The table below lists the density of states near the Fermi level and volume per atom of 10 elemental crystals, all calculated with WC in Quantum ESPRESSO.

```
crystal  structure  DOS within 0.2 eV of the Fermi level (states/eV per atom)  volume per atom (Å³)
Tl             fcc                                                      0.545                  28.4
La             fcc                                                      1.802                  34.3
Cu           Fd-3m                                                      0.326                  12.0
Ir           Fd-3m                                                      1.748                  15.3
In          I4/mmm                                                      0.430                  25.6
Al             fcc                                                      0.387                  16.2
Co           Fd-3m                                                      1.158                  11.0
Pt             fcc                                                      1.803                  15.1
Ni             fcc                                                      1.617                  10.4
Co             fcc                                                      1.119                  10.4
```

For the crystals at hand, the density of states near the Fermi level does not follow the volume per atom in any recognisable way.